## Point defects in crystals that contain zinc: maximum gap near the Fermi level and distance to the site's neighbours

Calculations with PBEsol, carried out in VASP 6.6.1, yielded the maximum gap near the Fermi level and distance to the site's neighbours of the 14 point defects in crystals that contain zinc shown in the table.

```
crystal      crystal structure                                                              defect  max. gap near the Fermi level (eV)  mean distance to neighbours (Å)
ZnO                  rock salt                                                             6.25% N                               0.682                           2.0907
InGaZnO4                   R3m                                          Li-doped, cell of 28 atoms                               1.486                           2.0210
Mg3ZnO4                   Pmm2                  16.7% Li, +0.75% biaxial strain in the (010) plane                               2.367                           2.0863
ZnS                       Imm2                     25% P, +0.75% biaxial strain in the (110) plane                               1.939                           2.3047
Zn3CdTe2Se2                 Pm                                          Cl-doped, cell of 32 atoms                               0.477                           2.6962
MgZnCd2Te4                 I-4                                                            12.5% Bi                               0.615                           2.7991
MgZn2O3                   Imm2                       10% Al, +1% biaxial strain in the (100) plane                               1.388                           1.8051
Zn4Si3GeN8                  P1                                           O-doped, cell of 32 atoms                               2.682                           1.7459
Zn3SeS2                 C222_1                                          As-doped, cell of 24 atoms                               1.147                           2.3932
MgZnO2                    R-3m                                          Al-doped, cell of 32 atoms                               2.115                           1.9765
Zn2CdTeS2                 P3m1                                           P-doped, cell of 36 atoms                               0.220                           2.4063
ZnCdTe2                    R3m  Cu-doped, −3% biaxial strain in the (0001) plane, cell of 28 atoms                               0.670                           2.5400
Zn2SiGeN4                   Pc                                                             12.5% S                               1.769                           2.3117
Zn5HgSe3S3                P3m1                                          Al-doped, cell of 36 atoms                               0.565                           2.4199
```

A larger distance to the site's neighbours is in general accompanied by a smaller maximum gap near the Fermi level. An exception is formed by Mg3ZnO4 with 16.7% Li and MgZn2O3 with 10% Al: Mg3ZnO4 with 16.7% Li has the larger distance to the site's neighbours (2.0863 Å against 1.8051 Å), yet its maximum gap near the Fermi level is larger (2.367 eV against 1.388 eV). ZnO with 6.25% N and Mg3ZnO4 with 16.7% Li have nearly the same distance to the site's neighbours (2.0907 Å and 2.0863 Å), but clearly different values of maximum gap near the Fermi level (0.682 eV and 2.367 eV). Averaged over the 4 crystals that contain cadmium, the distance to the site's neighbours is 2.6104 Å, compared with 2.1155 Å for the rest of the table.